The following table lists 15 crystals that contain gallium together with their volume per atom and formation energy, values that were obtained from PBEsol calculations carried out in VASP. These results say nothing about whether each crystal can be made in practice, and some of the structures considered are purely hypothetical.

```
crystal	volume per atom (Å³)	formation energy (eV/atom)
GaIn6Sb7 (R3m)	33.789	-0.073
GaIn4Sb5 (I-4)	33.347	-0.082
GaIn2Sb3 (Pm)	32.574	-0.075
GaIn3Te4 (I-42m)	29.573	-0.256
Ga2In6SbAs7 (Amm2)	27.550	-0.191
Ga4GeSb2Te (I-42m)	27.433	-0.135
YGaP2 (P-4m2)	25.028	-0.549
AlGaIn2As3P (Pm)	24.685	-0.283
Ga6SbAs5 (Cm)	23.610	-0.255
Ga5InAs6 (R3)	23.539	-0.276
Al3Ga2P5 (Imm2)	20.335	-0.503
GaNiIrBi (Pmn2_1)	17.620	-0.083
ScGa2 (cubic Laves)	16.921	-0.563
GaBP2 (Cm)	15.313	-0.291
GaB2SbN2 (Cm)	14.876	-0.432
```

Of all the crystals listed, GaIn6Sb7 shows the highest formation energy (-0.073 eV/atom), while the lowest formation energy belongs to ScGa2 (-0.563 eV/atom). There is a general tendency for the volume per atom to increase along with the formation energy: a higher formation energy usually goes together with a larger volume per atom. The comparison between GaNiIrBi and YGaP2 does not fit this picture. The formation energy of GaNiIrBi is -0.083 eV/atom, higher than the -0.549 eV/atom of YGaP2, but the volume per atom of GaNiIrBi is smaller, at 17.620 Å³ compared with 25.028 Å³. Although the formation energy of GaIn4Sb5 (-0.082 eV/atom) is almost identical to that of GaNiIrBi (-0.083 eV/atom), the two differ markedly in volume per atom, with 33.347 Å³ against 17.620 Å³.